### Maximum gap near the Fermi level and change in volume per atom computed for point defects in crystals that contain lead

The following table gives calculated values of maximum gap near the Fermi level and change in volume per atom for 11 point defects in crystals that contain lead. All calculations used PBEsol and were run in VASP.

| crystal | crystal structure | defect | max. gap near the Fermi level (eV) | change in volume (%) |
|---|---|---|---|---|
| CdPb3Se4 | R-3m | Bi-doped, cell of 32 atoms | 0.210 | -0.039 |
| ZnPbO2 | P4/nmm | 25% Al, +2% biaxial strain in the (001) plane | 0.215 | 1.222 |
| Pb2TeSe | R-3m | Tl-doped, cell of 28 atoms | 0.332 | -0.347 |
| Pb2SeS | C2/m | 12.5% Al | 0.335 | -4.213 |
| MgPb2SeS2 | P-3m1 | 12.5% As, +3% biaxial strain in the (0001) plane | 0.407 | 0.191 |
| CdPb4SeS4 | Cm | 8.33% P | 0.477 | -0.563 |
| PbTe | rock salt | Ag-doped, cell of 32 atoms | 0.535 | -2.244 |
| Ba2TiPbO6 | P4mm | V-doped, cell of 40 atoms | 0.618 | 0.904 |
| MgPbSe2 | R-3m | Ag-doped, cell of 28 atoms | 0.714 | -0.563 |
| ZrTiPb2O6 | P4mm | Bi-doped, cell of 30 atoms | 2.167 | 0.290 |
| TiSnPb2O6 | R3m | Sb-doped, cell of 30 atoms | 2.337 | 2.216 |

Within this set, the maximum gap near the Fermi level does not follow the change in volume per atom in any clear way.